### Calculated mean nearest-neighbour distance and density for crystals of space group I4/mmm that contain oxygen

The values of mean nearest-neighbour distance and density shown here for 11 crystals of space group I4/mmm that contain oxygen come from PET-OMat-S calculations carried out in UPET 0.3.1. Unlike the other columns, the mean atomic mass comes straight from the formula rather than from the calculations.

| crystal | mean nearest-neighbour distance (Å) | density (g/cm³) | mean atomic mass (u) |
|---|---|---|---|
| Er2BiO2 | 2.48 | 9.6 | 115 |
| Y2TeO2 | 2.49 | 5.8 | 67 |
| Ba3In2O6 | 2.28 | 6.2 | 67 |
| Ta2O5 | 1.92 | 5.4 | 63 |
| Sr2HfO4 | 2.17 | 6.4 | 60 |
| Ba2TiO4 | 2.24 | 5.8 | 55 |
| Sr2RhO4 | 2.13 | 5.8 | 49 |
| Nb2O5 | 1.94 | 3.2 | 38 |
| MgZn2O3 | 2.15 | 5.6 | 34 |
| Ca4ZnO5 | 2.27 | 3.8 | 31 |
| V2O5 | 1.81 | 2.7 | 26 |

There is a general tendency here: where the density is higher, the mean nearest-neighbour distance is usually larger as well. One exception is Sr2RhO4 against Ca4ZnO5: Sr2RhO4 has the higher density (5.8 g/cm³ against 3.8 g/cm³), yet its mean nearest-neighbour distance is smaller, at 2.13 Å compared with 2.27 Å. Sr2HfO4 and Y2TeO2 go against the tendency as well. With 6.4 g/cm³, Sr2HfO4 has the higher density (the figure for Y2TeO2 is 5.8 g/cm³), but at 2.17 Å its mean nearest-neighbour distance is smaller than that of Y2TeO2, 2.49 Å.